Formation energy and refractive index of crystals of space group P-3m1

PBE calculations in VASP 6.6.1 supply the formation energy and refractive index for the 14 crystals of space group P-3m1 of this table.

| crystal | formation energy (eV/atom) | long-wavelength refractive index |
|---|---|---|
| SrMg2N2 | −0.71 | 2.5 |
| CsCu3O2 | −0.75 | 2.1 |
| Cs3Sb2I9 | −1.04 | 2.3 |
| Sc2GaN3 | −1.25 | 3.1 |
| CsLiI2 | −1.39 | 1.8 |
| Hf2SN2 | −1.76 | 2.9 |
| K3BrCl2 | −1.85 | 1.6 |
| Rb3BrCl2 | −1.86 | 1.6 |
| Cs3BrCl2 | −1.91 | 1.7 |
| Ba3CaNb2O9 | −2.97 | 2.2 |
| BaSr2Ti3O9 | −3.13 | 2.5 |
| Y2SO2 | −3.22 | 2.3 |
| Ce2ZrO6 | −3.42 | 2.7 |
| YSc2F9 | −4.02 | 1.5 |

At 3.1, the refractive index of Sc2GaN3 is the highest in the table. That of YSc2F9, at 1.5, is the lowest. Sorting the table by refractive index leaves the formation energy without a clear pattern. Averaged over the 3 crystals that contain nitrogen, the refractive index is 2.8, against 2.0 for the rest.